Point defects in crystals that contain nitrogen: defect formation energy, maximum shift of a host atom and outward shift of the neighbours

The table below lists the defect formation energy, maximum shift of a host atom and outward shift of the neighbours of 18 point defects in crystals that contain nitrogen, all calculated with PBEsol in Quantum ESPRESSO 7.5.

```
crystal,crystal structure,defect,defect formation energy (eV),max. shift of a host atom (Å),mean outward shift of neighbours (Å)
Ti6CN5,P2/m,"C-on-N antisite (site 3 of 3), cell of 24 atoms",2.003,0.015,-0.01
ZrHf3N4,Pm-3m,"N vacancy (next to 4 Hf and 2 Zr), cell of 31 atoms",3.482,0.039,0.02
AlGa5N6,Cm,"Al-on-Ga antisite (site 1 of 5), cell of 36 atoms",-1.739,0.051,-0.05
Si2GeN4,Pm,"N vacancy (site 6 of 8), cell of 27 atoms",4.446,0.056,-0.02
Y2Sc3N5,C2/m,"Y-on-Sc antisite (site 2 of 2), cell of 30 atoms",0.539,0.067,0.07
YSc4Al2N7,Cm,"Y-on-Sc antisite (site 2 of 4), cell of 42 atoms",1.044,0.081,0.07
Zr4N3,R3m,"N vacancy (site 3 of 3), cell of 27 atoms",-0.464,0.082,0.04
Nb2CN,P-3m1,"N vacancy, +2% biaxial strain in the (0001) plane, cell of 35 atoms",2.119,0.105,0.03
Zr3CN2,P-3m1,"Zr vacancy (site 3 of 3), cell of 35 atoms",3.967,0.113,0.10
Zr2CN,P4/mmm,"Zr vacancy (next to 2 C and 4 N), cell of 31 atoms",5.592,0.116,0.11
AlBAsN,Cm,"Al-on-As antisite, −1.5% biaxial strain in the (10-10) plane, cell of 36 atoms",2.469,0.116,0.08
YScN2,P3m1,"N vacancy (site 1 of 6), cell of 35 atoms",3.276,0.143,0.11
B3PN2,P3m1,"B vacancy (next to 4 N), cell of 23 atoms",2.791,0.191,0.19
B2PN,P3m1,"P-on-N antisite, cell of 36 atoms",0.432,0.259,0.24
GaInN2,P3m1,"Ga vacancy (site 2 of 2), cell of 31 atoms",6.729,0.260,0.24
Al3InN4,P3m1,"Al vacancy (site 5 of 6), cell of 47 atoms",9.136,0.317,0.29
AlIn3N4,P3m1,"In vacancy (site 2 of 3), cell of 31 atoms",6.380,0.322,0.18
Si2Ge3SnN8,Pm,"Ge vacancy (site 2 of 3), cell of 27 atoms",9.090,0.415,0.16
```

The maximum shifts of a host atom range from 0.015 Å for the C-on-N antisite in Ti6CN5 to 0.415 Å for the Ge vacancy in Si2Ge3SnN8. There is a general tendency for the outward shift of the neighbours to increase along with the maximum shift of a host atom, with some departures from it. A case that does not fit is the comparison of the Ge vacancy in Si2Ge3SnN8 (maximum shift of a host atom 0.415 Å, outward shift of the neighbours 0.16 Å) with the P-on-N antisite in B2PN (maximum shift of a host atom 0.259 Å, outward shift of the neighbours 0.24 Å), where the larger maximum shift of a host atom is accompanied by a smaller outward shift of the neighbours. For the 3 entries that contain indium, the maximum shift of a host atom averages 0.300 Å. The corresponding mean for the other entries is 0.123 Å.

Each defect is neutral, and its energy is stated for atoms exchanged with the pure elements.